# Calculated volume per atom and formation energy of crystals of space group Pc

The following table gathers calculated values of the volume per atom and formation energy for 19 crystals of space group Pc. All of them come from PBE calculations carried out in VASP 6.6.1.

```json
[
  {"crystal": "AlGaSbN", "volume per atom (Å³)": 18.65, "formation energy (eV/atom)": -0.269},
  {"crystal": "ZrWS4", "volume per atom (Å³)": 19.43, "formation energy (eV/atom)": -0.805},
  {"crystal": "Al3Ga3Sb4As2", "volume per atom (Å³)": 28.02, "formation energy (eV/atom)": -0.203},
  {"crystal": "TaNbSbAs", "volume per atom (Å³)": 19.61, "formation energy (eV/atom)": -0.263},
  {"crystal": "ScIn3O6", "volume per atom (Å³)": 12.54, "formation energy (eV/atom)": -2.012},
  {"crystal": "ZnCd2HgTe2Se2", "volume per atom (Å³)": 31.37, "formation energy (eV/atom)": -0.455},
  {"crystal": "Ta2PBrN2", "volume per atom (Å³)": 20.34, "formation energy (eV/atom)": -0.642},
  {"crystal": "AlGaAsN", "volume per atom (Å³)": 17.93, "formation energy (eV/atom)": -0.318},
  {"crystal": "ZrTiS4", "volume per atom (Å³)": 18.93, "formation energy (eV/atom)": -1.258},
  {"crystal": "ZrWSe4", "volume per atom (Å³)": 22.72, "formation energy (eV/atom)": -0.552},
  {"crystal": "Ta2Nb4C3N3", "volume per atom (Å³)": 11.24, "formation energy (eV/atom)": -0.721},
  {"crystal": "Al3InO6", "volume per atom (Å³)": 9.46, "formation energy (eV/atom)": -2.544},
  {"crystal": "ReMoN2O2", "volume per atom (Å³)": 10.16, "formation energy (eV/atom)": -0.750},
  {"crystal": "ZrWO4", "volume per atom (Å³)": 11.30, "formation energy (eV/atom)": -2.476},
  {"crystal": "AlGa2InAs2N2", "volume per atom (Å³)": 18.05, "formation energy (eV/atom)": -0.230},
  {"crystal": "Mg2SiSnN4", "volume per atom (Å³)": 12.50, "formation energy (eV/atom)": -0.720},
  {"crystal": "ZrWTe4", "volume per atom (Å³)": 28.29, "formation energy (eV/atom)": -0.148},
  {"crystal": "ZrTiO4", "volume per atom (Å³)": 11.21, "formation energy (eV/atom)": -3.240},
  {"crystal": "K2CdPbSbP", "volume per atom (Å³)": 36.10, "formation energy (eV/atom)": -0.266}
]
```

The volume per atom and the formation energy broadly go together: where the volume per atom is larger, the formation energy is usually higher as well. The tendency breaks down for ZrWSe4 and AlGa2InAs2N2: ZrWSe4 has the larger volume per atom of the two (22.72 Å³ against 18.05 Å³), yet its formation energy (−0.552 eV/atom) is lower than that of AlGa2InAs2N2 (−0.230 eV/atom). The pair of ZrWS4 and AlGaAsN also runs against the trend. The volume per atom of ZrWS4 is larger, at 19.43 Å³ compared with 17.93 Å³ for AlGaAsN, but its formation energy of −0.805 eV/atom is lower than the −0.318 eV/atom found for AlGaAsN. A useful split is between the 5 crystals that contain oxygen and the others. The mean formation energy is −2.204 eV/atom for the former and −0.489 eV/atom for the latter. In this set, no crystal exceeds ZrWTe4 in formation energy (−0.148 eV/atom), and none falls below ZrTiO4 (−3.240 eV/atom). With a volume per atom of 11.24 Å³ for Ta2Nb4C3N3 and 11.21 Å³ for ZrTiO4, the two crystals are close in this respect, but their formation energy values of −0.721 eV/atom and −3.240 eV/atom are clearly apart.